# Table of net spin moments per atom outside the frozen 4f shells for crystals that contain oxygen

I calculated the net spin moments per atom outside the frozen 4f shells of 8 crystals that contain oxygen with r2SCAN in VASP, and the table below lists the results. Before these runs, the structures were relaxed with PBE+U. Unlike the other columns, the mean atomic mass is not computed but read off the formula.

| crystal | structure | net moment per atom, without frozen 4f (μB) | mean atomic mass (u) |
|---|---|---|---|
| LaSm3Cr4O12 | Pm | 0.00 | 49 |
| HoCrSi2O7 | Cmme | 0.00 | 35 |
| CaPrV2O6 | Pmn2_1 | 0.30 | 38 |
| SrTmMnO4 | Pbcn | 0.57 | 54 |
| Sr2NdNi3O8 | P4/mmm | 0.21 | 45 |
| BaTbCr2O6 | P-1 | 0.00 | 50 |
| Cs3TmFe2O6 | Pnnm | 0.00 | 65 |
| NdMn4Cu3O12 | Im-3 | 0.80 | 37 |

Sorting by the net spin moment per atom outside the frozen 4f shells does not bring the mean atomic mass into any recognisable order. I split the table: the 3 crystals that contain chromium average 0.00 μB in net spin moment per atom outside the frozen 4f shells, the remaining ones 0.38 μB.